Project table of point defects in crystals that contain oxygen with maximum atomic spin moment and maximum gap near the Fermi level

What follows are 14 point defects in crystals that contain oxygen with their maximum atomic spin moment and maximum gap near the Fermi level. Every value comes from our own r2SCAN calculations in VASP.

```
crystal    crystal structure                                      defect  max. spin moment of an atom (μB)  max. gap near the Fermi level (eV)
Mg2ZnO3                P-3m1                  Na-doped, cell of 24 atoms                             0.158                                 3.7
Sr2ZrTiO6               I4/m         Zr-on-Sr antisite, cell of 40 atoms                             0.657                                 3.2
SrSnO3                  Pnma                                      25% In                             0.109                                 2.8
LuVO4                 I4_1/a                  Ti-doped, cell of 24 atoms                             0.148                                 2.7
SiO2                  P3_221                                    16.7% Au                             0.264                                 2.7
LiO                 P6_3/mmc  Li vacancy (site 2 of 2), cell of 31 atoms                             0.141                                 2.6
MgZn2O3                   R3  Zn vacancy (site 2 of 2), cell of 23 atoms                             0.344                                 2.2
Na7Al3O8                 P-1  Al vacancy (site 3 of 3), cell of 35 atoms                             0.728                                 2.0
Hf2TiSiO8               Cmm2   O vacancy (site 3 of 4), cell of 23 atoms                             0.819                                 1.9
Ta2O5                   C2/c                  Mn-doped, cell of 28 atoms                             2.119                                 1.3
MgZnO2                  P3m1                                     5.56% N                             0.515                                 1.2
LiBiO3                   R-3                Bi vacancy, cell of 39 atoms                             0.689                                 0.6
WO3                   P4/ncc                  Lu-doped, cell of 32 atoms                             0.988                                 0.6
BiFeO3                   R3c                Bi vacancy, cell of 39 atoms                             3.937                                 0.5
```

Crystals with a larger maximum gap near the Fermi level tend to have a smaller maximum atomic spin moment, though this is a tendency and not a strict rule. An exception to watch for is the Zr-on-Sr antisite in Sr2ZrTiO6. Its maximum gap near the Fermi level of 3.2 eV is above the 2.6 eV of the Li vacancy in LiO, and still its maximum atomic spin moment (0.657 μB) is larger than that of the Li vacancy in LiO (0.141 μB). No crystal in the table has a maximum atomic spin moment above that of the Bi vacancy in BiFeO3 (3.937 μB) or below that of SrSnO3 with 25% In (0.109 μB).